This table holds calculated Fermi velocity and density of states near the Fermi level of 12 crystals that contain palladium. Method: LDA, program: Quantum ESPRESSO. The structures used here are r2SCAN relaxations. Unlike the other columns, mean atomic mass needs no calculation beyond the formula.

| crystal | structure | mean Fermi velocity (×10⁵ m/s) | DOS within 0.2 eV of the Fermi level (states/eV per atom) | mean atomic mass (u) |
|---|---|---|---|---|
| TiPd | Pmma | 2.9 | 1.196 | 77 |
| TiPd2 | Immm | 3.8 | 0.555 | 87 |
| CoPdSn2 | P-3m1 | 6.2 | 0.577 | 101 |
| NbPd2 | Immm | 5.4 | 0.627 | 102 |
| Pd2Mo | Immm | 4.5 | 0.704 | 103 |
| FeNiPdPt | P2/m | 3.0 | 1.022 | 104 |
| FePdTe2 | P-3m1 | 2.6 | 1.348 | 104 |
| CoNiPdPt | P2/m | 2.6 | 1.385 | 105 |
| In2Pd | I4/mmm | 11.2 | 0.246 | 112 |
| PdTe | rock salt | 9.3 | 0.636 | 117 |
| TaPd2 | Immm | 5.1 | 0.591 | 131 |
| Au3Pd | Pmm2 | 8.5 | 0.350 | 174 |

Where the Fermi velocity is higher, the density of states near the Fermi level is usually lower. The trend fails for PdTe against TiPd2. Fermi velocity: 9.3 ×10⁵ m/s and 3.8 ×10⁵ m/s. Density of states near the Fermi level: 0.636 states/eV per atom and 0.555 states/eV per atom. So PdTe has the higher Fermi velocity, yet its density of states near the Fermi level is higher.